The volume per atom, formation energy and density of crystals of two elements

With RPBE in SIESTA 5.4.2, the volume per atom, formation energy and density were calculated for 11 crystals of two elements. The results are listed in the table. Unlike the other columns, the mean atomic mass is taken from the formula. No calculation is needed for it.

| crystal | structure | volume per atom (Å³) | formation energy (eV/atom) | mean atomic mass (u) | density (g/cm³) |
|---|---|---|---|---|---|
| Al2Cu | P-3m1 | 14.891 | -0.1021 | 39.2 | 4.37 |
| SiC | NiAs type | 8.668 | 0.5725 | 20.0 | 3.84 |
| WMo | Cmmm | 16.218 | -0.0003 | 139.9 | 14.32 |
| SiC | WC type | 9.355 | 1.0751 | 20.0 | 3.56 |
| NiSi | P6_3/mmc | 16.090 | 0.0750 | 43.4 | 4.48 |
| AuPb2 | I4/mcm | 27.838 | -0.0623 | 203.8 | 12.16 |
| CsC8 | Fddd | 14.935 | -0.1610 | 25.4 | 2.83 |
| RbC8 | Fddd | 14.088 | -0.1341 | 20.2 | 2.38 |
| VC | rock salt | 9.168 | -0.5013 | 31.5 | 5.70 |
| KC8 | Fddd | 13.311 | -0.1269 | 15.0 | 1.87 |
| NbCu | CsCl type | 15.607 | 0.2165 | 78.2 | 8.32 |

On the whole, the mean atomic mass is higher in crystals whose volume per atom is larger. The trend is not without exceptions. One exception is RbC8 compared with VC: RbC8 has the larger volume per atom of the two (14.088 Å³ against 9.168 Å³), yet its mean atomic mass is lower (20.2 u against 31.5 u).